Listed here are 9 films with (10-10) faces that contain sulfur together with their work function and mean nearest-neighbour distance, each obtained from an r2SCAN calculation in the unnamed plane-wave code.

| crystal | crystal structure | film | work function (eV) | mean nearest-neighbour distance (Å) |
|---|---|---|---|---|
| Pd3Te4S2(10-10) | – | 11 Å, S at the surface | 5.396 | 2.558 |
| KBiS2(10-10) | R-3m | 10.8 Å | 4.477 | 2.719 |
| Ti3SeS2(10-10) | – | 8 Å, Se at the surface | 4.059 | 2.428 |
| NbS(10-10) | NiAs type | 16.9 Å | 4.058 | 2.463 |
| TiS(10-10) | – | 8 Å, S at the surface | 3.871 | 2.383 |
| Zr4SeS3(10-10) | – | 12 Å, Se at the surface | 3.868 | 2.584 |
| LuS(10-10) | NiAs type | 15.7 Å | 3.828 | 2.689 |
| ZrS(10-10) | NiAs type | 5.8 Å | 3.388 | 2.602 |
| Zr4S3N(10-10) | – | 12 Å, N at the surface | 2.868 | 2.479 |

The work function does not follow the mean nearest-neighbour distance in any clear way here.